## Distance to the site's neighbours, change in volume per atom, maximum atomic spin moment and gap between filled and empty levels of point defects in crystals that contain oxygen

Using VASP 6.6.1 at the PBE+D3(BJ) level, the distance to the site's neighbours, change in volume per atom, maximum atomic spin moment and gap between filled and empty levels were computed for 7 point defects in crystals that contain oxygen, and the table below reports them.

| crystal | crystal structure | defect | mean distance to neighbours (Å) | change in volume (%) | max. spin moment of an atom (μB) | gap between filled and empty levels (eV) |
|---|---|---|---|---|---|---|
| SiO2 | I4/mcm | B-doped, cell of 24 atoms | 1.507 | -1.13 | 0.18 | 0.18 |
| ZnPb3O4 | P4mm | 8.33% In | 2.208 | -0.76 | 0.26 | 0.26 |
| ZrSnO4 | P-3m1 | P-doped, cell of 24 atoms | 2.579 | 7.08 | 0.28 | 0.00 |
| H2O | I4_1/amd | 6.25% N | 1.041 | -0.71 | 0.35 | 0.00 |
| CaH2O2 | P-3m1 | P-doped, cell of 30 atoms | 1.413 | 11.51 | 0.36 | 0.00 |
| AlInO3 | R3m | 8.33% N | 1.912 | 0.82 | 0.39 | 0.08 |
| LiHO | P4/nmm | Pd-doped, −1% biaxial strain in the (001) plane, cell of 24 atoms | 2.177 | -4.29 | 0.67 | 0.23 |

Across the table, crystals with a larger gap between filled and empty levels mostly have a smaller change in volume per atom, although the link is not strict. A counterexample appears with ZnPb3O4 with 8.33% In and B-doped SiO2: with 0.26 eV against 0.18 eV, ZnPb3O4 with 8.33% In has the larger gap between filled and empty levels, and still its change in volume per atom is larger, at -0.76 % compared with -1.13 %.